### Calculated density of states near the Fermi level and mean nearest-neighbour distance for crystals that contain scandium

The table below lists the density of states near the Fermi level and mean nearest-neighbour distance of 11 crystals that contain scandium. All values were calculated with PBEsol in VASP.

| crystal | DOS within 0.2 eV of the Fermi level (states/eV per atom) | mean nearest-neighbour distance (Å) |
|---|---|---|
| ScReC2 (P6_3/mmc) | 0.1 | 2.171 |
| ScNbC2 (P4/mmm) | 0.2 | 2.233 |
| ScGaCu2 (Heusler) | 0.3 | 2.642 |
| ScNiPtSi2 (I4mm) | 0.5 | 2.419 |
| Sc2PdSO3 (P-6m2) | 0.5 | 2.107 |
| Sc3SnN (Pm-3m) | 0.6 | 2.387 |
| Sc2ZnAl (P4/mmm) | 0.6 | 2.866 |
| ScZrGa2 (Pmmm) | 0.8 | 2.904 |
| Sc2V2NiCu (P4/mmm) | 0.9 | 2.651 |
| ScZrNi3Ru3 (P-4m2) | 1.0 | 2.649 |
| MgSc (CsCl type) | 1.2 | 3.086 |

The density of states near the Fermi level ranges from 0.1 states/eV per atom for ScReC2 up to 1.2 states/eV per atom for MgSc. When the crystals are compared, those with a higher density of states near the Fermi level usually also show a larger mean nearest-neighbour distance, though there may be exceptions. Sc2PdSO3 and ScNbC2 go against this tendency. Sc2PdSO3 has the higher density of states near the Fermi level of the two (0.5 states/eV per atom against 0.2 states/eV per atom), but its mean nearest-neighbour distance (2.107 Å) is smaller than that of ScNbC2 (2.233 Å).